Below are the surface energy, mean nearest-neighbour distance and net spin moment per atom of 8 films with (001) faces that contain nickel. They come from PBE calculations in the unnamed plane-wave code.

| crystal | crystal structure | film | surface energy (J/m²) | mean nearest-neighbour distance (Å) | net moment per atom (μB) |
|---|---|---|---|---|---|
| Fe3Ni2(001) | C2/m | 5.5 Å | 2.30 | 2.433 | 1.9 |
| Ni(001) | fcc | 15.8 Å | 2.26 | 2.467 | 0.7 |
| FeNi(001) | Cccm | 6.2 Å | 2.26 | 2.416 | 1.7 |
| FeNi2(001) | I4/mmm | 21.2 Å | 2.11 | 2.489 | 1.3 |
| Fe3Ni4(001) | C2/m | 11.6 Å | 2.11 | 2.448 | 1.5 |
| Ni3Pt2(001) | C2/m | 12.6 Å | 2.08 | 2.534 | 0.6 |
| Ni3Pt(001) | C2/m | 8.5 Å | 1.77 | 2.527 | 0.6 |
| Cr2NiTe4(001) | C2/m | 17.9 Å | 0.85 | 2.642 | 0.8 |

The 4 crystals that contain iron have a mean net spin moment per atom of 1.6 μB. The others have a mean of 0.7 μB. In most cases, a larger mean nearest-neighbour distance goes with a smaller net spin moment per atom. Cr2NiTe4(001) and Ni3Pt(001) go against this trend. The mean nearest-neighbour distance of Cr2NiTe4(001) is larger (2.642 Å against 2.527 Å). Yet its net spin moment per atom is larger: 0.8 μB against 0.6 μB.